For 15 point defects in crystals that contain antimony, the defect formation energy, outward shift of the neighbours, maximum shift of a host atom and maximum gap near the Fermi level were calculated with VASP at the PBEsol level. The results are given in the table.

```
crystal     crystal structure                                                                     defect  defect formation energy (eV)  mean outward shift of neighbours (Å)  max. shift of a host atom (Å)  max. gap near the Fermi level (eV)
Al6SbAs3P2                 Cm                          Sb-on-Al antisite (site 2 of 4), cell of 36 atoms                         2.311                                   0.2                          0.350                                0.27
Ca4Sb2O                I4/mmm                                Ca vacancy (10-fold site), cell of 34 atoms                         3.954                                   0.3                          0.340                                0.94
Al5SbAs2P2               Imm2                         Sb-on-Al antisite (next to 4 As), cell of 30 atoms                         2.499                                   0.3                          0.301                                0.28
B2SbAs                    R3m                                               As vacancy, cell of 27 atoms                         5.637                                   0.2                          0.284                                0.33
TaFeSb           half-Heusler                                        Sb-on-Fe antisite, cell of 24 atoms                         8.815                                   0.2                          0.246                                0.36
ScBiSb2Te6                  –                          Te vacancy (site 2 of 6), sheet, cell of 19 atoms                         1.446                                  -0.1                          0.241                                0.25
NbFeSb           half-Heusler                                        Sb-on-Fe antisite, cell of 24 atoms                         8.035                                   0.2                          0.238                                0.43
BiSbTe2Se                   –                Te vacancy (next to 2 Bi and 1 Sb), sheet, cell of 19 atoms                         1.335                                  -0.1                          0.233                                0.47
Sb2S3                       –                    Sb-on-S antisite (1-fold site), sheet, cell of 30 atoms                         1.354                                  -0.2                          0.220                                0.54
Al4Sb3P                 P-42m  P-on-Al antisite, −1% biaxial strain in the (001) plane, cell of 32 atoms                         1.717                                   0.1                          0.218                                0.35
Li6SbAsO8                  P2                                 Li vacancy (site 4 of 6), cell of 31 atoms                         4.870                                   0.1                          0.102                                3.05
ScInSb2Te6                  –                   In-on-Sb antisite (site 1 of 2), sheet, cell of 20 atoms                        -0.237                                   0.0                          0.062                                0.24
Al4GaSb5                 Imm2                          Ga-on-Al antisite (site 1 of 2), cell of 30 atoms                        -0.007                                   0.0                          0.016                                0.92
Al5GaSb6                   Pm                          Ga-on-Al antisite (site 3 of 5), cell of 24 atoms                         0.001                                   0.0                          0.014                                0.59
Al2GaInSb4              I-42m                                        Ga-on-Al antisite, cell of 32 atoms                         0.022                                   0.0                          0.014                                0.48
```

A tendency is observed for the maximum shift of a host atom to be larger where the defect formation energy is higher. The Sb-on-Fe antisite in NbFeSb goes against this: its defect formation energy is higher than that of the Sb-on-Al antisite in Al6SbAs3P2 (8.035 eV against 2.311 eV), yet its maximum shift of a host atom is smaller (0.238 Å against 0.350 Å). The mean maximum shift of a host atom is 0.015 Å for the 3 crystals that contain gallium and 0.236 Å for those that do not. All defects are neutral. Their energies are given for atoms exchanged with the pure elements.